Point defects in crystals that contain titanium: defect formation energy, maximum shift of a host atom and outward shift of the neighbours

This table gives defect formation energy, maximum shift of a host atom and outward shift of the neighbours for 14 point defects in crystals that contain titanium. Calculations done in UPET at the PET-OMAD-S level.

| crystal | crystal structure | defect | defect formation energy (eV) | max. shift of a host atom (Å) | mean outward shift of neighbours (Å) |
|---|---|---|---|---|---|
| TiZnTe4 | P2/m | Ti vacancy, cell of 23 atoms | 2.67 | 0.61 | 0.32 |
| TiSn3Te4S4 | R3m | S vacancy (next to 3 Sn), cell of 23 atoms | 1.26 | 0.22 | 0.22 |
| Ti2CO | R-3m | Ti vacancy, cell of 27 atoms | 3.66 | 0.11 | 0.07 |
| TiTa2C3 | P-3m1 | C vacancy (next to 6 Ta), cell of 23 atoms | 0.69 | 0.04 | 0.04 |
| TiNbAl12W2 | I4/mmm | Nb-on-W antisite, cell of 32 atoms | -1.10 | 0.02 | 0.01 |
| Ti4Si3Ge | P2/m | Ti-on-Si antisite (site 2 of 3), cell of 32 atoms | 0.47 | 0.11 | 0.00 |
| Ti3Al5 | Pmmm | Ti-on-Al antisite (site 1 of 4), cell of 32 atoms | 0.06 | 0.03 | -0.01 |
| TiTaAl6 | Cmmm | Al vacancy (site 1 of 3), cell of 31 atoms | 2.00 | 0.04 | -0.02 |
| Ti3NbSi4 | Pmmm | Si vacancy (site 2 of 2), cell of 31 atoms | 2.00 | 0.20 | -0.03 |
| ZrHfTiN3 | P3m1 | Ti-on-Zr antisite, +1.5% biaxial strain in the (0001) plane, cell of 24 atoms | 0.34 | 0.07 | -0.06 |
| ZrTi2N3 | I4/mmm | Ti-on-Zr antisite, cell of 30 atoms | -0.15 | 0.06 | -0.06 |
| ZrTiH2 | P-4m2 | Zr vacancy, cell of 31 atoms | 2.60 | 0.10 | -0.08 |
| TiP | rock salt | Ti vacancy, cell of 31 atoms | 0.35 | 0.08 | -0.08 |
| HfTiSi4 | F222 | Hf vacancy, cell of 35 atoms | 3.68 | 0.22 | -0.11 |

Trend: larger maximum shift of a host atom, higher defect formation energy. It holds for most rows, not all. Not all pairs follow. For the Ti-on-Si antisite in Ti4Si3Ge, maximum shift of a host atom is 0.11 Å and defect formation energy is 0.47 eV. For the Al vacancy in TiTaAl6, maximum shift of a host atom is 0.04 Å and defect formation energy is 2.00 eV. So the larger maximum shift of a host atom comes with the lower defect formation energy here. Average maximum shift of a host atom: 0.03 Å over the 3 crystals that contain aluminium, 0.17 Å over all others.